All entries in the table below, the maximum gap near the Fermi level and change in volume per atom of 16 bismuth-doped crystals, are results of calculations with PBEsol performed in the unnamed code.

```
crystal       crystal structure                      defect  max. gap near the Fermi level (eV)  change in volume (%)
CdS                    wurtzite  Bi-doped, cell of 36 atoms                                 0.2                   2.2
Hf3N4                     I-43d  Bi-doped, cell of 28 atoms                                 0.3                   3.0
ZrO2                     rutile  Bi-doped, cell of 24 atoms                                 2.3                   2.4
Al2AsP                       Pm  Bi-doped, cell of 48 atoms                                 1.0                   1.4
CdSe                   wurtzite  Bi-doped, cell of 36 atoms                                 0.8                   2.1
GaN                    wurtzite  Bi-doped, cell of 36 atoms                                 0.8                   3.6
AlAs                zinc blende  Bi-doped, cell of 54 atoms                                 1.2                   1.3
SnPb3O6                     R-3  Bi-doped, cell of 40 atoms                                 0.5                   2.5
Zr3Ti2Pb5O15                 Cm  Bi-doped, cell of 25 atoms                                 2.1                   0.4
SiGeO4                       C2  Bi-doped, cell of 36 atoms                                 2.8                   4.4
Si3Ge3N8                     Pm  Bi-doped, cell of 28 atoms                                 1.2                   3.3
ZrHfTiGeO8                  I-4  Bi-doped, cell of 48 atoms                                 2.3                   1.8
Mg2SnSe3                   Immm  Bi-doped, cell of 30 atoms                                 0.7                   0.6
Se3S                     P3_121  Bi-doped, cell of 36 atoms                                 0.5                   1.1
Cd3Hg3Te5S                   Cm  Bi-doped, cell of 36 atoms                                 0.2                   1.6
MgPbTeSe                    R3m  Bi-doped, cell of 28 atoms                                 0.4                   0.0
```

A useful split is between the 3 crystals that contain zirconium and the others. The mean maximum gap near the Fermi level is 2.2 eV for the former and 0.8 eV for the latter. In this table, the change in volume per atom and the maximum gap near the Fermi level show no clear relation to each other.